# Elemental crystals: calculated shear modulus and bulk modulus

For this exercise we took 12 elemental crystals and calculated their shear modulus and bulk modulus with optB86b-vdW, using VASP. The results are in the table.

| crystal | shear modulus (GPa) | bulk modulus (GPa) |
|---|---|---|
| C (diamond) | 514.9 | 436 |
| Ru (hcp) | 207.6 | 335 |
| Ru (fcc) | 189.3 | 328 |
| Mo (bcc) | 120.9 | 272 |
| Si (diamond) | 62.0 | 91 |
| Mn (bcc) | 61.7 | 295 |
| Cu (fcc) | 53.4 | 150 |
| Si (I4/mmm) | 45.5 | 83 |
| Ge (diamond) | 41.7 | 61 |
| Ge (P6_3/mmc) | 40.7 | 61 |
| Ti (fcc) | 36.7 | 114 |
| Au (fcc) | 21.6 | 159 |

Two crystals with nearly equal shear modulus were Si (diamond) and Mn (62.0 GPa and 61.7 GPa). Even so, the bulk modulus of Si (diamond) was 91 GPa and that of Mn was 295 GPa. When we sorted the crystals by shear modulus, the bulk modulus mostly rose along with it: where the shear modulus was higher, the bulk modulus was usually higher too. Not all crystals followed this. Compared with Au, Si (I4/mmm) had a higher shear modulus, 45.5 GPa against 21.6 GPa, and still a lower bulk modulus, 83 GPa against 159 GPa. Likewise, Si (diamond) had a higher shear modulus than Cu (62.0 GPa versus 53.4 GPa). Its bulk modulus, however, was lower: we obtained 91 GPa for Si (diamond) and 150 GPa for Cu.